# Crystals that contain barium: shear modulus, Poisson's ratio and mean nearest-neighbour distance

Here we look at 14 crystals that contain barium. For each one, the table gives the shear modulus, Poisson's ratio and mean nearest-neighbour distance, calculated with PBEsol using VASP.

```
crystal               structure  shear modulus (GPa)  Poisson's ratio  mean nearest-neighbour distance (Å)
BaLiP                  P6_3/mmc                   31           0.2092                               2.8390
BaGa2                    P6/mmm                   28           0.2282                               2.8769
Ba6AsPN2                  Fm-3m                   28           0.2379                               2.8848
BaVO3          cubic perovskite                  121           0.2400                               2.1107
Ba4ZrHf2TiO12            P4/mmm                  107           0.2426                               2.2000
BaSrNbAlO6                F-43m                  109           0.2442                               2.1104
BaMgS2                   P4/mmm                   30           0.2642                               2.9524
BaAuBi                 P6_3/mmc                   24           0.2727                               3.0899
BaSnS2                     R-3m                   26           0.2878                               3.0059
BaWO3          cubic perovskite                   99           0.2943                               2.1787
BaGa3Pt                    I4mm                   31           0.3120                               2.7038
BaCdO2                   P4/mmm                   40           0.3137                               2.5591
BaPd                       Cmcm                   15           0.3153                               3.0195
BaNaAs                    P-6m2                   12           0.3261                               3.0498
```

Among these crystals, the shear modulus is highest for BaVO3, where it reaches 121 GPa. It is lowest for BaNaAs, at 12 GPa. In this table, a higher shear modulus mostly comes with a smaller mean nearest-neighbour distance. We should read this as a tendency, since not every pair of crystals follows it. One exception is given by BaMgS2 and BaGa2, with values of shear modulus of 30 GPa and 28 GPa and values of mean nearest-neighbour distance of 2.9524 Å and 2.8769 Å. Here the crystal with the higher shear modulus, BaMgS2, has the larger mean nearest-neighbour distance.